**Crystals of space group P6_3mc that contain oxygen and their formation energy and minimum optical phonon frequency**

The formation energy and minimum optical phonon frequency shown here for 6 crystals of space group P6_3mc that contain oxygen were not measured but calculated, with r2SCAN as implemented in the unnamed plane-wave code.

| crystal | formation energy (eV/atom) | min. optical phonon at Γ (cm⁻¹) |
|---|---|---|
| GeSnO4 | −1.48 | −135 |
| CaHgSO | −1.58 | 10 |
| ZnO | −1.63 | 48 |
| CaGaAsO | −1.80 | 57 |
| YScCO | −2.06 | 80 |
| YAlCO | −1.88 | 106 |

A tendency was apparent for the formation energy to be lower in crystals whose minimum optical phonon frequency was higher. A comparison of YAlCO and YScCO gave a contrary result: YAlCO had a higher minimum optical phonon frequency (106 cm⁻¹, against 80 cm⁻¹ for YScCO), but its formation energy was higher (−1.88 eV/atom, against −2.06 eV/atom). The formation energy was highest for GeSnO4, at −1.48 eV/atom, and lowest for YScCO, at −2.06 eV/atom. In the table of phonon frequencies, negative values denoted imaginary frequencies, which indicated that the structure was not stable in the form considered.